Calculated values of formation energy and volume per atom are reported here for 11 crystals that contain ruthenium. They were obtained with VASP at the LDA level.

```json
[
  {"crystal": "ZrRuPb2O6", "structure": "Pmm2", "formation energy (eV/atom)": -2.031, "volume per atom (Å³)": 12.97},
  {"crystal": "CsKRuF6", "structure": "F-43m", "formation energy (eV/atom)": -2.492, "volume per atom (Å³)": 16.37},
  {"crystal": "Sr2CaRu3O9", "structure": "Cmmm", "formation energy (eV/atom)": -2.154, "volume per atom (Å³)": 11.48},
  {"crystal": "Ru3OsB8", "structure": "Amm2", "formation energy (eV/atom)": -0.289, "volume per atom (Å³)": 8.78},
  {"crystal": "Hf2NiRuSi2", "structure": "R-3m", "formation energy (eV/atom)": -0.410, "volume per atom (Å³)": 16.60},
  {"crystal": "Ru5Si3", "structure": "Pbam", "formation energy (eV/atom)": -0.475, "volume per atom (Å³)": 12.59},
  {"crystal": "NiPd2RuSi4", "structure": "Pm", "formation energy (eV/atom)": -0.644, "volume per atom (Å³)": 13.29},
  {"crystal": "RuGe", "structure": "CsCl type", "formation energy (eV/atom)": -0.290, "volume per atom (Å³)": 13.27},
  {"crystal": "Ru4SiGe", "structure": "P4/mmm", "formation energy (eV/atom)": 0.104, "volume per atom (Å³)": 14.64},
  {"crystal": "VRuO4", "structure": "P2_1/c", "formation energy (eV/atom)": -1.963, "volume per atom (Å³)": 8.88},
  {"crystal": "AgPtRu3", "structure": "R3m", "formation energy (eV/atom)": 0.222, "volume per atom (Å³)": 14.07}
]
```

Across the table, the volume per atom is largest for Hf2NiRuSi2 (16.60 Å³) and smallest for Ru3OsB8 (8.78 Å³). We find no consistent trend linking the formation energy to the volume per atom among the entries listed. The mean volume per atom is 11.11 Å³ for the 3 crystals that contain oxygen and 13.70 Å³ for those that do not.

The calculations say nothing about whether all of these crystals can be made. Some of them have so far been described only on paper.